Calculated Debye temperature, elastic constant C13, Poisson's ratio and longitudinal speed of sound of crystals that contain hafnium

Here are 14 crystals that contain hafnium with their Debye temperature, elastic constant C13, Poisson's ratio and longitudinal speed of sound. Every value comes from a PET-OMat-S calculation run in UPET.

```json
[
  {"crystal": "MgHfAs2 (I-42d)", "elastic Debye temperature (K)": 184, "C13 (GPa)": 47, "Poisson's ratio": 0.3772, "longitudinal speed of sound (km/s)": 3.744},
  {"crystal": "Hf2TiMoN4 (I4/mmm)", "elastic Debye temperature (K)": 484, "C13 (GPa)": 133, "Poisson's ratio": 0.3218, "longitudinal speed of sound (km/s)": 6.269},
  {"crystal": "ZrHfN2 (R3m)", "elastic Debye temperature (K)": 406, "C13 (GPa)": 119, "Poisson's ratio": 0.3183, "longitudinal speed of sound (km/s)": 5.827},
  {"crystal": "HfSnC2 (P3m1)", "elastic Debye temperature (K)": 348, "C13 (GPa)": 92, "Poisson's ratio": 0.3153, "longitudinal speed of sound (km/s)": 5.095},
  {"crystal": "HfNbSiC (P4/mmm)", "elastic Debye temperature (K)": 406, "C13 (GPa)": 62, "Poisson's ratio": 0.2894, "longitudinal speed of sound (km/s)": 5.548},
  {"crystal": "HfTi3Nb2N6 (P4/mmm)", "elastic Debye temperature (K)": 622, "C13 (GPa)": 135, "Poisson's ratio": 0.2893, "longitudinal speed of sound (km/s)": 7.533},
  {"crystal": "HfCdSeO2 (P4/mmm)", "elastic Debye temperature (K)": 329, "C13 (GPa)": 22, "Poisson's ratio": 0.2841, "longitudinal speed of sound (km/s)": 4.764},
  {"crystal": "HfTi3NbN5 (I4mm)", "elastic Debye temperature (K)": 645, "C13 (GPa)": 156, "Poisson's ratio": 0.2802, "longitudinal speed of sound (km/s)": 7.685},
  {"crystal": "ZrHfAlN3 (P3m1)", "elastic Debye temperature (K)": 605, "C13 (GPa)": 124, "Poisson's ratio": 0.2545, "longitudinal speed of sound (km/s)": 7.067},
  {"crystal": "HfMn6Ga6 (P6/mmm)", "elastic Debye temperature (K)": 379, "C13 (GPa)": 50, "Poisson's ratio": 0.2539, "longitudinal speed of sound (km/s)": 4.828},
  {"crystal": "HfTa3Al2C2 (P3m1)", "elastic Debye temperature (K)": 421, "C13 (GPa)": 113, "Poisson's ratio": 0.2389, "longitudinal speed of sound (km/s)": 5.369},
  {"crystal": "ZrHfAlAsTe2 (P-4m2)", "elastic Debye temperature (K)": 305, "C13 (GPa)": 58, "Poisson's ratio": 0.2387, "longitudinal speed of sound (km/s)": 4.416},
  {"crystal": "HfNbAlC (P-3m1)", "elastic Debye temperature (K)": 461, "C13 (GPa)": 90, "Poisson's ratio": 0.2161, "longitudinal speed of sound (km/s)": 5.832},
  {"crystal": "Hf3TaC4 (R-3m)", "elastic Debye temperature (K)": 536, "C13 (GPa)": 139, "Poisson's ratio": 0.2043, "longitudinal speed of sound (km/s)": 6.147}
]
```

Of all the crystals here, HfTi3NbN5 has the highest longitudinal speed of sound (7.685 km/s) and MgHfAs2 the lowest (3.744 km/s). Crystals with a higher Debye temperature tend to have a higher longitudinal speed of sound as well, though not in every case. Not every crystal fits. HfTa3Al2C2 has a Debye temperature of 421 K and ZrHfN2 one of 406 K, so the Debye temperature of HfTa3Al2C2 is higher. Yet the longitudinal speed of sound of HfTa3Al2C2 is lower: 5.369 km/s against 5.827 km/s. Split the table in two. The 3 crystals that contain titanium average 7.162 km/s in longitudinal speed of sound, the others 5.331 km/s.